Iridium-doped crystals: distance to the site's neighbours and change in volume per atom

For each of 14 iridium-doped crystals, the table shows the distance to the site's neighbours and change in volume per atom. These are calculated values (MACE-MPA-0, MACE).

```
crystal     crystal structure                                                               defect  mean distance to neighbours (Å)  change in volume (%)
SrTiO3                 I4/mcm                                           Ir-doped, cell of 40 atoms                           2.0054                  0.56
HfO2                 P4_2/nmc                                           Ir-doped, cell of 24 atoms                           2.0207                  3.32
Hf3N4                   I-43d                                           Ir-doped, cell of 28 atoms                           2.3538                  3.61
CoSi2                fluorite                                           Ir-doped, cell of 24 atoms                           2.4489                  2.18
TaCo2             cubic Laves                                           Ir-doped, cell of 24 atoms                           2.4568                  1.63
NiRuSi4                P4/mmm                                           Ir-doped, cell of 24 atoms                           2.4686                  0.24
CaPdBr6                   R-3                                           Ir-doped, cell of 32 atoms                           2.4972                 -0.76
OsAs2                    Pnnm  Ir-doped, +0.5% biaxial strain in the (010) plane, cell of 24 atoms                           2.4981                  0.09
CoNiCu2                    Cm                                           Ir-doped, cell of 24 atoms                           2.5655                  1.57
GaCo                CsCl type                                           Ir-doped, cell of 32 atoms                           2.5699                  1.45
MnNi4Pd2Pt               P4mm                                           Ir-doped, cell of 32 atoms                           2.6375                 -0.36
ZnPt3              Cu3Au type                                           Ir-doped, cell of 32 atoms                           2.7595                 -0.25
TiPt3              Cu3Au type                                           Ir-doped, cell of 32 atoms                           2.7687                 -0.26
PbTe                rock salt                                           Ir-doped, cell of 32 atoms                           2.7754                 -2.00
```

Of all entries, Ir-doped Hf3N4 has the largest change in volume per atom (3.61 %) and Ir-doped PbTe the smallest change in volume per atom (-2.00 %). On the whole, the change in volume per atom drops as the distance to the site's neighbours rises, though not in every case. Ir-doped CoSi2 and Ir-doped SrTiO3 are an exception. Ir-doped CoSi2 has a larger distance to the site's neighbours than Ir-doped SrTiO3 (2.4489 Å and 2.0054 Å), but a larger change in volume per atom (2.18 % and 0.56 %). Ir-doped SrTiO3 and Ir-doped HfO2 have nearly the same distance to the site's neighbours (2.0054 Å and 2.0207 Å) but clearly different change in volume per atom (0.56 % and 3.32 %).